A survey of bulk modulus, elastic constant C11, minimum optical phonon frequency and Young's modulus in crystals that contain niobium

Listed below are 11 crystals that contain niobium together with their bulk modulus, elastic constant C11, minimum optical phonon frequency and Young's modulus, as calculated with LDA in VASP 6.6.1.

```
crystal             bulk modulus (GPa)  C11 (GPa)  min. optical phonon at Γ (cm⁻¹)  Young's modulus (GPa)
NbW2CN2 (P-6m2)                 401.96     726.15                           144.45                    640
Ta2NbN3 (R32)                   371.05     670.44                           224.10                    621
TaNbN2 (P-6m2)                  366.76     656.75                           186.79                    608
HfNbN2 (P-6m2)                  327.28     590.67                           148.93                    472
NbB2 (P6/mmm)                   314.42     647.41                           437.02                    554
NbAlRu2 (P4/mmm)                252.03     409.10                           159.36                    311
NbP (I4_1md)                    209.11     357.61                           187.55                    289
NbAlPb2O6 (P4/mmm)              199.43     368.96                           -84.61                    282
Na2TaNbO6 (R3)                  146.27     263.29                            85.36                    193
NaNbSeS (P-6m2)                  82.78     168.54                            48.31                    128
Li2NbBiO6 (R3)                   79.18     173.29                           125.70                     87
```

The bulk modulus spans a range from 79.18 GPa for Li2NbBiO6 to 401.96 GPa for NbW2CN2. Crystals with a higher Young's modulus mostly show a higher bulk modulus too, even if a few do not follow this pattern. Compare NbB2 with HfNbN2. Although NbB2 has the higher Young's modulus (554 GPa versus 472 GPa), its bulk modulus of 314.42 GPa is lower than that of HfNbN2, which is 327.28 GPa. For the 4 crystals that contain nitrogen, the bulk modulus averages 366.76 GPa. The other crystals in the table average 183.32 GPa.

One point about the table is easily missed by newcomers: a negative frequency denotes an imaginary one, and an imaginary frequency means the structure cannot be stable in this form.